Calculated formation energy, density and mean nearest-neighbour distance of crystals of space group Pm that contain arsenic

This table contains 14 crystals of space group Pm that contain arsenic. Their formation energy, density and mean nearest-neighbour distance were computed in VASP with PBEsol. Unlike the other columns, the mean atomic mass follows directly from the formula.

| crystal | formation energy (eV/atom) | density (g/cm³) | mean nearest-neighbour distance (Å) | mean atomic mass (u) |
|---|---|---|---|---|
| Al6AsN5 | −1.083 | 3.53 | 1.93 | 25.57 |
| Al5GaSbAs5 | −0.345 | 4.06 | 2.47 | 58.42 |
| AlGa7As5P3 | −0.357 | 4.70 | 2.39 | 61.41 |
| Al2GaInSb3As | −0.131 | 4.89 | 2.59 | 84.84 |
| Al2Ga3In3As8 | −0.277 | 5.07 | 2.48 | 75.44 |
| AlB3Sb2As2 | 0.310 | 5.14 | 2.21 | 56.60 |
| Ga3InAs3P | −0.275 | 5.16 | 2.43 | 72.47 |
| AlGaIn6As8 | −0.211 | 5.35 | 2.57 | 86.56 |
| Ga4AsPN2 | −0.173 | 5.44 | 2.07 | 51.60 |
| Ga5InSb2As4 | −0.193 | 5.46 | 2.50 | 83.89 |
| TaNbAs2O10 | −1.885 | 6.04 | 1.84 | 41.69 |
| GaIn3AsN3 | 0.030 | 6.53 | 2.14 | 66.39 |
| TaNb3BiAsP2 | −0.556 | 9.49 | 2.57 | 100.69 |
| Co4W4B2AsP | −0.366 | 13.46 | 2.23 | 91.55 |

The smallest mean nearest-neighbour distance was calculated for TaNbAs2O10 and the largest for Al2GaInSb3As, with values of 1.84 Å and 2.59 Å respectively. A tendency is seen for the mean atomic mass to rise with the mean nearest-neighbour distance: a larger mean nearest-neighbour distance mostly goes with a higher mean atomic mass. One exception is given by Al2Ga3In3As8, whose mean nearest-neighbour distance (2.48 Å) is larger than that of Co4W4B2AsP (2.23 Å) while its mean atomic mass (75.44 u) is lower than that of Co4W4B2AsP (91.55 u). Al5GaSbAs5 and GaIn3AsN3 also depart from the tendency. Although a larger mean nearest-neighbour distance is obtained for Al5GaSbAs5 (2.47 Å, compared with 2.14 Å for GaIn3AsN3), its mean atomic mass of 58.42 u is lower than the 66.39 u found for GaIn3AsN3. Although AlB3Sb2As2 and Co4W4B2AsP have almost equal mean nearest-neighbour distances (2.21 Å and 2.23 Å), their mean atomic masses are clearly different, at 56.60 u and 91.55 u.